Computed c-axis Drude plasma energy and product of resistivity and mean free path across crystals of two elements

I run PBEsol calculations in VASP 6.6.1 for 14 crystals of two elements, and the table shows the resulting c-axis Drude plasma energy and product of resistivity and mean free path. No calculation goes into the mean atomic mass. The formula fixes it.

```
crystal  structure  mean atomic mass (u)  c-axis Drude plasma energy (eV)  resistivity × mean free path (×10⁻¹⁶ Ω m²)
NaLi5        P-3m1                   9.6                              5.5                                        11.3
YC2         I4/mmm                  37.6                              7.9                                        10.3
VCr         P4/nmm                  51.5                              7.0                                         5.7
Cu2Rh    CdI2 type                  76.7                              6.2                                         7.1
NbMo3       P4/mmm                  95.2                              7.7                                         7.5
In2Cu       I4/mcm                  97.7                              9.1                                         8.2
Ga2Re     P6_3/mmc                 108.6                              3.3                                        18.2
Cu3Pt2       P-3m1                 116.2                              5.2                                        16.6
AlPb        P4/mmm                 117.1                             10.2                                         6.6
BaIn4       I4/mmm                 119.3                              2.6                                        33.1
W2N       I4_1/amd                 127.2                              5.2                                         8.3
Ta2Si       I4/mcm                 130.0                              3.9                                        18.2
RuOs         P-6m2                 145.6                              8.8                                         5.1
TiTa3         R-3m                 147.7                              7.1                                         4.9
```

The product of resistivity and mean free path and the c-axis Drude plasma energy mostly run against each other. A larger product of resistivity and mean free path usually comes with a lower c-axis Drude plasma energy. Compare YC2 with Cu2Rh. The product of resistivity and mean free path is 10.3 ×10⁻¹⁶ Ω m² for YC2 and 7.1 ×10⁻¹⁶ Ω m² for Cu2Rh. The c-axis Drude plasma energy is 7.9 eV and 6.2 eV. So YC2 has the larger product of resistivity and mean free path and yet the higher c-axis Drude plasma energy. The product of resistivity and mean free path hardly separates In2Cu (8.2 ×10⁻¹⁶ Ω m²) from W2N (8.3 ×10⁻¹⁶ Ω m²), while the c-axis Drude plasma energy does: 9.1 eV for In2Cu, 5.2 eV for W2N.